## Maximum atomic spin moment, volume per atom and degree of spin polarisation near the Fermi level of crystals of space group R-3m

Using PBE in VASP 6.6.1, maximum atomic spin moment, volume per atom and degree of spin polarisation near the Fermi level were calculated for 7 crystals of space group R-3m, and the table gives the results.

```
crystal  max. spin moment of an atom (μB)  volume per atom (Å³)  degree of spin polarisation (%)
Mn2TeS                                3.9                 19.29                             20.9
NaDyS2                                4.7                 23.00                            100.0
GaFe3Bi                               2.2                 15.46                              2.4
CrNi3                                 0.4                 11.01                             24.8
Fe4Ni3                                2.6                 11.44                             60.6
SrSm                                  5.7                 47.09                             80.0
Y2Al3Fe                               2.2                 19.28                             25.3
```

Of the crystals in the table, SrSm has the largest volume per atom, 47.09 Å³, and CrNi3 the smallest volume per atom, 11.01 Å³. A tendency is clear: where the maximum atomic spin moment is larger, the volume per atom is mostly larger too. Against the trend, the volume per atom of Fe4Ni3 (11.44 Å³) is smaller than that of Y2Al3Fe (19.28 Å³), even though the maximum atomic spin moment of Fe4Ni3 is larger, 2.6 μB against 2.2 μB.

Densities from PBE are usually slightly too low, because the volumes it gives are usually slightly larger than measured.